## Distance to the site's neighbours and change in volume per atom, calculated for lanthanum-doped crystals that contain nitrogen

Calculated with r2SCAN in the unnamed plane-wave code, the distance to the site's neighbours and change in volume per atom of 8 lanthanum-doped crystals that contain nitrogen are listed here.

\begin{tabular}{lrrrr}
\hline
crystal & crystal structure & defect & mean distance to neighbours (Å) & change in volume (\%) \\
\hline
MoN & P6\_3mc & La-doped, cell of 32 atoms & 2.4032 & 4.568 \\
AcN & wurtzite & La-doped, cell of 36 atoms & 2.4616 & -0.696 \\
YScInN3 & P3m1 & La-doped, cell of 36 atoms & 2.4686 & 1.555 \\
WN & WC type & La-doped, cell of 36 atoms & 2.4687 & 8.025 \\
Hf3N4 & I-43d & La-doped, cell of 28 atoms & 2.4914 & 4.476 \\
YN & rock salt & La-doped, cell of 54 atoms & 2.5322 & 1.020 \\
Ba6NO3F2 & C2/m & La-doped, cell of 36 atoms & 2.5833 & -1.322 \\
Ca2Mg4AsN3 & Cm & La-doped, cell of 30 atoms & 2.8225 & 5.080 \\
\hline
\end{tabular}

The table shows no clear tendency connecting change in volume per atom with distance to the site's neighbours. The change in volume per atom is largest for La-doped WN and smallest for La-doped Ba6NO3F2.